This table gives the maximum gap near the Fermi level and distance to the site's neighbours for 11 point defects in crystals that contain rubidium. The values come from calculations with PBEsol, done in GPAW.

| crystal | crystal structure | defect | max. gap near the Fermi level (eV) | mean distance to neighbours (Å) |
|---|---|---|---|---|
| Rb2PbCl6 | Fm-3m | Zr-doped, cell of 36 atoms | 1.46 | 2.46 |
| RbKTiCl6 | F-43m | Sb-doped, cell of 36 atoms | 1.32 | 2.50 |
| Cs3RbF4 | Pm-3m | Ba-doped, cell of 32 atoms | 4.94 | 2.61 |
| RbAu3Se2 | P-3m1 | 25% Sb | 0.47 | 2.62 |
| RbMgH3 | cubic perovskite | K-doped, cell of 40 atoms | 2.16 | 2.84 |
| RbCl | Cmmm | 25% Ba, −1.2% biaxial strain in the (110) plane | 4.65 | 3.34 |
| Rb2ICl | P4/mmm | Se-doped, cell of 32 atoms | 2.79 | 3.55 |
| CsRbIBr | P4/mmm | 25% Te | 2.93 | 3.65 |
| Rb2S | antifluorite | 12.5% I | 1.65 | 3.66 |
| Rb2SI3Br3 | R3m | 25% Sr | 0.46 | 3.69 |
| Rb2SnBr6 | Fm-3m | Cs-doped, cell of 36 atoms | 2.02 | 3.79 |

The distance to the site's neighbours does not follow the maximum gap near the Fermi level in any clear way in this table. Among the crystals, 3 contain bromine. Their mean distance to the site's neighbours is 3.71 Å, against 2.95 Å for the rest.